### Computed band gaps across crystals that contain sulfur

For 9 crystals that contain sulfur, the band gaps were calculated with PBE+D3(BJ)+SOC using GPAW, and the results are collected in the following table. All calculations start from structures relaxed earlier with PBE+D3(BJ). Unlike the other columns, the mean atomic mass is not calculated but follows directly from the formula.

```
crystal     structure  mean atomic mass (u)  band gap (eV)
CdS         rock salt                 72.23           0.23
InS          P6_3/mmc                 73.44           0.75
SnS2        CdI2 type                 60.94           1.23
CdS         NiAs type                 72.23           0.66
Al2SeS          P-6m2                 41.25           1.18
CdS          wurtzite                 72.23           1.15
CdS           WC type                 72.23           0.00
GeSn2Se4S2         Cm                 76.67           0.15
GaSBr            Pmmn                 60.56           1.46
```

- GaSBr has the largest band gap in the table, 1.46 eV, and CdS (WC type) the smallest band gap, 0.00 eV.
- A tendency can be seen for the mean atomic mass to be lower in crystals whose band gap is larger.
- InS and CdS (WC type) run against this tendency: the band gap of InS is larger (0.75 eV against 0.00 eV), yet its mean atomic mass is higher (73.44 u against 72.23 u).